### Sheets that contain selenium, calculated mean nearest-neighbour distance and interlayer binding energy

Each row gives mean nearest-neighbour distance and interlayer binding energy for one of 12 sheets that contain selenium. The values come from PET-OMAD-S+D3(BJ) calculations in UPET.

<table>
<tr><th>crystal</th><th>form</th><th>mean nearest-neighbour distance (Å)</th><th>binding energy of the two layers (J/m²)</th></tr>
<tr><td>InBiTe2Se</td><td>parallel, Te over In</td><td>2.91</td><td>0.6598</td></tr>
<tr><td>Sb2TeSeS</td><td>parallel, Te over Sb</td><td>2.82</td><td>0.6396</td></tr>
<tr><td>ScBiTeSe2</td><td>parallel, Te over Sc</td><td>2.79</td><td>0.7107</td></tr>
<tr><td>InSe</td><td>turned 180°, Se over Se</td><td>2.63</td><td>0.3220</td></tr>
<tr><td>SnSeS</td><td>turned 180°, S over S</td><td>2.61</td><td>0.5044</td></tr>
<tr><td>ZrSeS</td><td>turned 180°, S over Se</td><td>2.57</td><td>0.4702</td></tr>
<tr><td>In2SeS</td><td>parallel, Se over a hollow</td><td>2.57</td><td>0.4661</td></tr>
<tr><td>GaInSe2</td><td>turned 180°, Se over Se</td><td>2.54</td><td>0.3327</td></tr>
<tr><td>ZnSnSe2</td><td>parallel, Se over a hollow</td><td>2.53</td><td>0.5356</td></tr>
<tr><td>MoSe2</td><td>parallel, Se over Mo</td><td>2.50</td><td>0.8374</td></tr>
<tr><td>GaSe</td><td>turned 180°, Se over Se</td><td>2.43</td><td>0.3303</td></tr>
<tr><td>MoSeS</td><td>parallel, Se over Mo</td><td>2.42</td><td>0.8689</td></tr>
</table>

The interlayer binding energy does not follow the mean nearest-neighbour distance in any clear way in these data. Compare GaSe (mean nearest-neighbour distance 2.43 Å, interlayer binding energy 0.3303 J/m²) with MoSeS (mean nearest-neighbour distance 2.42 Å, interlayer binding energy 0.8689 J/m²). The mean nearest-neighbour distances are close, the interlayer binding energies clearly differ.